The change in volume per atom and distance to the site's neighbours of manganese-doped crystals

For 9 manganese-doped crystals, the change in volume per atom and distance to the site's neighbours were calculated with MACE-MPA-0, using MACE 0.3.16, and are collected in the table below.

```
crystal	crystal structure	defect	change in volume (%)	mean distance to neighbours (Å)
ZrTaC2	R-3m	Mn-doped, cell of 28 atoms	-1.4	2.273
InGaZnO4	R3m	Mn-doped, cell of 49 atoms	-1.0	2.118
GaFe3	P6_3/mmc	Mn-doped, cell of 24 atoms	0.1	2.594
Cr3Ga	Pm-3n	Mn-doped, cell of 32 atoms	0.1	2.685
FePt3	P4/mmm	Mn-doped, cell of 32 atoms	0.3	2.782
Ge3N4	P6_3/m	Mn-doped, cell of 42 atoms	0.3	1.868
CuAu7	Fm-3m	Mn-doped, cell of 32 atoms	0.6	2.929
CoNiSi4	Pmmn	Mn-doped, cell of 24 atoms	0.6	2.352
MgZnO2	I-42d	Mn-doped, +0.75% biaxial strain in the (001) plane, cell of 32 atoms	0.8	2.070
```

No clear connection between the change in volume per atom and the distance to the site's neighbours can be read from this table. The distance to the site's neighbours ranges from 1.868 Å for Mn-doped Ge3N4 to 2.929 Å for Mn-doped CuAu7.